Calculated maximum shift of a host atom and defect formation energy of cadmium interstitials

The table collects PBEsol results from VASP 6.6.1 for the maximum shift of a host atom and defect formation energy of 8 cadmium interstitials.

```
crystal    crystal structure                             defect  max. shift of a host atom (Å)  defect formation energy (eV)
CdAuSb          half-Heusler  Cd interstitial, cell of 25 atoms                           0.12                         1.561
CdSnAs2                 R-3m  Cd interstitial, cell of 29 atoms                           0.43                         1.001
CaCd3             Cu3Au type  Cd interstitial, cell of 33 atoms                           0.74                        −1.257
CdO              zinc blende  Cd interstitial, cell of 33 atoms                           1.46                         3.763
Cd2SnO4                 Imma  Cd interstitial, cell of 29 atoms                           2.01                         1.732
ScCd3               P6_3/mmc  Cd interstitial, cell of 25 atoms                           2.06                         2.313
Mg4ZnCdO6                 Cm  Cd interstitial, cell of 37 atoms                           2.13                         3.956
CaCdF4                  R-3m  Cd interstitial, cell of 25 atoms                           2.26                         3.217
```

The Cd interstitial in Mg4ZnCdO6 has the highest defect formation energy in the table (3.956 eV), and the Cd interstitial in CaCd3 has the lowest defect formation energy (−1.257 eV). The maximum shift of a host atom and the defect formation energy follow a common tendency, with a larger maximum shift of a host atom generally going with a higher defect formation energy. The Cd interstitial in CaCd3 departs from this trend: its maximum shift of a host atom is larger than that of the Cd interstitial in CdAuSb (0.74 Å against 0.12 Å), yet its defect formation energy is lower (−1.257 eV against 1.561 eV). We treat the defects as neutral and take the pure elements as the reservoirs for exchanged atoms.